Calculated band gap, mean nearest-neighbour distance and density for a set of crystals that contain magnesium

The following table reports calculated values of the band gap, mean nearest-neighbour distance and density for 19 crystals that contain magnesium, obtained at the PBEsol level in VASP. The column of mean atomic masses derives from the formulas and not from the calculations.

| crystal | structure | band gap (eV) | mean nearest-neighbour distance (Å) | density (g/cm³) | mean atomic mass (u) |
|---|---|---|---|---|---|
| MgHgGePbAs4 | I-4 | 0.0 | 2.53 | 6.159 | 100.55 |
| MgPb4SeS4 | Cm | 0.4 | 2.79 | 7.152 | 106.03 |
| MgNi2RhC | P4/mmm | 0.0 | 2.08 | 7.419 | 51.32 |
| Mg3ZnTe2Se2 | C2 | 1.9 | 2.55 | 4.032 | 68.93 |
| Na2Mg5Sn3 | I4/mmm | 0.0 | 2.99 | 3.415 | 52.36 |
| MgCuPdSn | F-43m | 0.0 | 2.76 | 8.063 | 78.25 |
| MgGaIn2 | I-4m2 | 0.0 | 3.11 | 6.108 | 80.92 |
| MgCo | WC type | 0.0 | 2.65 | 4.979 | 41.62 |
| MgCd3Cu2O6 | P3m1 | 0.0 | 2.05 | 6.016 | 48.72 |
| Cs2MgH2F2 | I4/mmm | 3.6 | 2.29 | 4.234 | 47.16 |
| Mg3Cu5 | C222 | 0.0 | 2.61 | 5.843 | 48.83 |
| DyMg | CsCl type | 0.0 | 3.27 | 5.785 | 93.40 |
| Ca2MgNiO6 | P4/mmm | 0.0 | 2.01 | 3.937 | 25.91 |
| Mg3PbS4 | R3m | 1.5 | 2.49 | 3.389 | 51.04 |
| Mg2ZnTeSe2 | Immm | 0.0 | 2.72 | 5.184 | 66.59 |
| LiMgH3 | R3c | 3.9 | 1.91 | 1.238 | 6.85 |
| Mg4Se3S | Pm | 2.7 | 2.51 | 3.018 | 45.77 |
| Mg2PI | R3m | 1.0 | 2.54 | 2.890 | 51.62 |
| KMgScH6 | P-6m2 | 0.8 | 2.10 | 2.164 | 12.71 |

The data suggest that the mean nearest-neighbour distance is generally larger in crystals whose mean atomic mass is higher. A counterexample is provided by MgHgGePbAs4, whose mean atomic mass is higher than that of Na2Mg5Sn3 (100.55 u against 52.36 u) while its mean nearest-neighbour distance is smaller (2.53 Å against 2.99 Å). The comparison of MgCd3Cu2O6 and Mg3Cu5 is instructive: their mean atomic masses, 48.72 u and 48.83 u, nearly coincide, yet their mean nearest-neighbour distances of 2.05 Å and 2.61 Å are clearly apart. Of the crystals in the table, DyMg has the largest mean nearest-neighbour distance, at 3.27 Å, while LiMgH3 has the smallest, at 1.91 Å. Band gaps calculated with PBEsol are usually smaller than measured ones. Some of the crystals considered here exist only on paper, and calculations of this kind do not reveal whether all of them can be made.